For 9 crystals that contain titanium, density of states at the Fermi level and Fermi velocity were calculated with LDA in FLEUR MaX-R8.1. The table sums up what came out. All structures used here come from an earlier relaxation with PBEsol. The mean atomic mass column is worked out from the formula and is not an output of the calculations.

```
crystal   structure  mean atomic mass (u)  DOS at the Fermi level (states/eV per atom)  mean Fermi velocity (×10⁵ m/s)
TiTaGe2        Amm2                    94                                         0.45                            6.14
TiNbGe2        Amm2                    72                                         0.47                            5.49
TiCoCu2        P4mm                    58                                         0.47                            3.41
TiGe         P4/nmm                    60                                         0.63                            4.41
HfTiGe2       P-6m2                    93                                         0.80                            3.89
ZrTiGe2       P-6m2                    71                                         0.92                            3.46
TiNi         P4/nmm                    53                                         1.13                            2.08
TiCo         P4/nmm                    53                                         1.59                            1.59
Ti3Ag    Cu3Au type                    63                                         2.16                            1.58
```

In most cases a higher Fermi velocity goes along with a lower density of states at the Fermi level. Compare HfTiGe2 with TiCoCu2: HfTiGe2 has the higher Fermi velocity, 3.89 ×10⁵ m/s against 3.41 ×10⁵ m/s, and still its density of states at the Fermi level is higher, 0.80 states/eV per atom against 0.47 states/eV per atom. The highest density of states at the Fermi level in the table belongs to Ti3Ag, at 2.16 states/eV per atom, and the lowest to TiTaGe2, at 0.45 states/eV per atom. Crystals that contain germanium (5 of them) average 0.65 states/eV per atom in density of states at the Fermi level, compared with 1.34 states/eV per atom for the remainder.